In VASP, with HSE06, the minimum direct gaps were calculated for 10 crystals that contain iodine, and the table reports the results. Before these calculations, all structures were relaxed with PBE+D3(BJ). The column of mean atomic mass needs no calculation, since it follows from the formula.

```
crystal,structure,mean atomic mass (u),minimum direct gap (eV)
SrPbAsI,Pmm2,124.2,1.7
SrPbPI,Pmm2,113.2,1.7
ZrTiI8,C2,115.4,2.0
SbI3,P-31m,125.6,2.3
AsI3,P-31m,113.9,2.5
BiI3,P-31m,147.4,2.8
ZnPbI4,R-3m,130.0,2.9
CdI2,P-3m1,122.1,3.3
CdI2,P6_3mc,122.1,3.3
YI3,P-31m,117.4,3.7
```

- The minimum direct gap gives no clear indication of the mean atomic mass here.
- On average, the minimum direct gap is 2.1 eV for the 3 crystals that contain lead and 2.8 eV for the rest.
- Down one group of the periodic table, the series AsI3 2.5 eV, SbI3 2.3 eV, BiI3 2.8 eV shows a minimum direct gap that goes up at some steps and down at others.